### Survey of density and mean nearest-neighbour distance in crystals that contain tin

This table collects the density and mean nearest-neighbour distance of 18 crystals that contain tin. The values come from SevenNet-l3i5 calculations carried out in SevenNet 0.13.0. The mean atomic mass follows directly from each formula and is not a calculated quantity.

```
crystal     structure  density (g/cm³)  mean nearest-neighbour distance (Å)  mean atomic mass (u)
Mg4ZnSnO6        P2/m              4.7                                2.144                    31
MgZnSnO4         Imma              5.5                                2.032                    39
HfSiGeSnO8       Pmmm              6.7                                1.943                    44
BaTi2SnO6      P4/mmm              5.8                                2.151                    45
ZrSnO4          P-4m2              6.4                                2.064                    46
Ge3Sn3N8          P-6              5.5                                1.915                    49
Cd2SnF6        I4/mmm              5.7                                2.409                    51
ZnCr4SnC2       P-6m2              7.2                                2.178                    52
ZnSnN2         Pmn2_1              6.2                                2.055                    53
HfSn3O8         P-42m              7.8                                2.045                    55
HfSnO4         P2_1/m              8.4                                2.061                    60
ZrNbSnPbO6       Imm2              6.9                                2.116                    61
ZrSn2PbO6      P4/mmm              6.9                                2.277                    63
Cd3Sn3B2C2      P-6m2              6.7                                2.340                    74
Ge9Sn2C            Cm              5.4                                2.346                    75
Hf3SnS8         I-42m              6.0                                2.536                    76
CaZrCu2Sn2        R3m              6.3                                2.699                    83
Sn2Te5           C2/m              6.0                                2.948                   125
```

Of all entries, Sn2Te5 has the largest mean nearest-neighbour distance, at 2.948 Å. Ge3Sn3N8 has the smallest, at 1.915 Å. The mean nearest-neighbour distance and the mean atomic mass broadly increase together across the table.

The trend does not hold for BaTi2SnO6 against HfSn3O8. Although BaTi2SnO6 has a larger mean nearest-neighbour distance, 2.151 Å compared with 2.045 Å, its mean atomic mass of 45 u is lower than the 55 u of HfSn3O8. Likewise, the mean nearest-neighbour distance of Mg4ZnSnO6 is larger than that of Ge3Sn3N8 (2.144 Å against 1.915 Å), but its mean atomic mass, at 31 u, is lower than that of Ge3Sn3N8 (49 u).

Some of these crystals exist only on paper. Calculations of this kind do not show which of them can be made.